## Results for crystals that contain selenium: band gaps

Using the unnamed code with HSE03, I obtained the band gaps of 7 crystals that contain selenium, listed in the table below. All calculations used structures that had previously been relaxed with PBE+D3(BJ). The mean atomic mass in the table is not a result of the calculations but follows directly from the chemical formula.

| crystal | structure | mean atomic mass (u) | band gap (eV) |
|---|---|---|---|
| Sc3SbTe3Se3 | Pm | 87.6 | 1.20 |
| SnSe2 | CdI2 type | 92.2 | 0.83 |
| SnSeS | P3m1 | 76.6 | 0.00 |
| W2Se3S | P3m1 | 106.1 | 1.24 |
| Ti2Se3S | P3m1 | 60.8 | 0.00 |
| WSeS | P-3m1 | 98.3 | 1.08 |
| V2Se3S | P3m1 | 61.8 | 0.00 |

In general, the mean atomic mass is higher where the band gap is larger, though not in every case. For Sc3SbTe3Se3 and SnSe2, the trend is reversed: Sc3SbTe3Se3 has the larger band gap of the two (1.20 eV and 0.83 eV), but the mean atomic mass of Sc3SbTe3Se3 (87.6 u) is lower than that of SnSe2 (92.2 u).